## Calculated volume per atom and density of elemental crystals

For 10 elemental crystals, volume per atom and density were calculated with LDA-PW92, using ABACUS.

```
crystal  structure  volume per atom (Å³)  density (g/cm³)
I             Fmmm                  35.2              6.0
Na             bcc                  33.3              1.1
Pb             fcc                  29.3             11.7
P             Cmce                  17.2              3.0
Nb             bcc                  17.1              9.0
Ta             bcc                  17.0             17.7
Au             fcc                  16.5             19.8
Ti             bcc                  15.9              5.0
Fe             bcc                  10.4              8.9
C          diamond                   5.5              3.6
```

I has the largest volume per atom in the table, 35.2 Å³, and C the smallest, 5.5 Å³. The volume per atom does not follow the density in any clear way here. Mean atomic mass divided by volume per atom gives the density. In units of u and Å³, a factor of 1.6605 yields g/cm³.

LDA-PW92 usually gives volumes slightly smaller than measured, and so densities slightly too high.